**Calculated change in volume per atom and distance to the site's neighbours of point defects in crystals that contain silver**

This table gives calculated values, not measured ones: the change in volume per atom and distance to the site's neighbours of 12 point defects in crystals that contain silver, obtained with r2SCAN in VASP.

| crystal | crystal structure | defect | change in volume (%) | mean distance to neighbours (Å) |
|---|---|---|---|---|
| Ag3PS4 | Pmn2_1 | Sb-doped, cell of 32 atoms | 1.42 | 2.52 |
| Al3CuAg | P3m1 | Pb-doped, cell of 30 atoms | 3.24 | 3.08 |
| ScAg | CsCl type | Au-doped, cell of 32 atoms | -0.20 | 2.93 |
| VAg3Te4 | P-43m | Bi-doped, cell of 32 atoms | 0.03 | 2.77 |
| AgO | P4_2/mmc | 25% B, −0.8% biaxial strain in the (001) plane | 0.20 | 2.11 |
| Ag2F | CdI2 type | 25% C | 0.25 | 2.28 |
| Al3Ag | Cmmm | Cu-doped, cell of 32 atoms | -1.27 | 2.78 |
| Ta2Cu3Ag | P3m1 | 25% W | -1.55 | 2.80 |
| Na3AgO2 | Ibam | Ca-doped, cell of 24 atoms | 3.20 | 2.32 |
| Ga2Ag2TeSe3 | Fmm2 | Pb-doped, cell of 32 atoms | 2.17 | 2.97 |
| AgSn2 | fluorite | In-doped, cell of 24 atoms | -0.37 | 2.91 |
| Ag | hcp | Zn-doped, cell of 36 atoms | -0.52 | 2.87 |

Sorting by distance to the site's neighbours leaves the change in volume per atom without a recognizable pattern. The largest distance to the site's neighbours belongs to Pb-doped Al3CuAg (3.08 Å), the smallest to AgO with 25% B (2.11 Å).